## Survey of outward shift of the neighbours, defect formation energy and maximum shift of a host atom across cobalt vacancies

This table reports calculated outward shift of the neighbours, defect formation energy and maximum shift of a host atom for 8 cobalt vacancies. All values come from PBE calculations performed in VASP 6.6.1.

| crystal | crystal structure | defect | mean outward shift of neighbours (Å) | defect formation energy (eV) | max. shift of a host atom (Å) |
|---|---|---|---|---|---|
| Cd3CoS4 | Amm2 | Co vacancy, cell of 31 atoms | 0.252 | 1.5 | 0.5 |
| Sr2LiCoN2 | P4_2/mnm | Co vacancy, cell of 23 atoms | 0.164 | 2.5 | 0.2 |
| Al2CoRh | P4/mmm | Co vacancy, cell of 31 atoms | −0.055 | 1.1 | 0.1 |
| MnCo2Ge | Heusler | Co vacancy, cell of 31 atoms | −0.091 | 0.8 | 0.1 |
| Co2Ir | Immm | Co vacancy, +4.5% biaxial strain in the (010) plane, cell of 23 atoms | −0.021 | 1.6 | 0.1 |
| TaNbCo6 | P4/mmm | Co vacancy (next to 8 Co and 4 Nb), cell of 31 atoms | −0.015 | 2.0 | 0.1 |
| CoNiB2 | Amm2 | Co vacancy, cell of 23 atoms | 0.020 | 1.7 | 0.1 |
| TiCoSi | P-62m | Co vacancy, cell of 26 atoms | 0.004 | 2.4 | 0.1 |

With an outward shift of the neighbours of 0.252 Å, the Co vacancy in Cd3CoS4 stands at the top of the set. The Co vacancy in MnCo2Ge stands at the bottom, with −0.091 Å. On the whole, a larger outward shift of the neighbours is accompanied by a larger maximum shift of a host atom.